### Calculated values of maximum atomic spin moment and band gap: crystals of space group R3

The following values of maximum atomic spin moment and band gap for 17 crystals of space group R3 are calculated, not measured. The calculations used PBEsol as implemented in CP2K 2026.2. Before these calculations, the structures had been relaxed using PBE. The mean atomic mass is not a calculated result but follows directly from the formula.

```
crystal     mean atomic mass (u)  max. spin moment of an atom (μB)  band gap (eV)
ZrTiMn2O6                     34                               4.9          1.597
HfTiMn2O6                     43                               4.9          1.564
LaYCr2O6                      43                               2.8          1.497
ScFe2BiO6                     46                               3.9          1.078
BaHfFe2O6                     52                               3.9          1.024
Sc2FeBiO6                     45                               4.1          0.950
ScMn2BiO6                     46                               4.6          0.740
BaHfMn2O6                     52                               4.7          0.698
GaFe3O6                       33                               4.0          0.693
Cr3FeO6                       31                               4.0          0.373
MgZn3Cu2O6                    37                               0.6          0.000
Li2NbOsO6                     39                               1.4          0.000
AlRuBi2O6                     64                               0.8          0.000
Sc2MnBiO6                     45                               3.9          0.000
Ta3CoW2Mo3                   140                               1.4          0.000
La2TiBiO6                     63                               0.0          0.000
Li2TaOsO6                     48                               1.7          0.000
```

Splitting the table, the 3 crystals that contain hafnium give a mean band gap of 1.095 eV, while the others give 0.495 eV. Where the maximum atomic spin moment is larger, the band gap is usually larger too, although the relation is not strict. Compare BaHfMn2O6 and LaYCr2O6: the maximum atomic spin moment is larger for BaHfMn2O6 (4.7 μB as opposed to 2.8 μB), yet the band gap of BaHfMn2O6 is smaller, at 0.698 eV against 1.497 eV.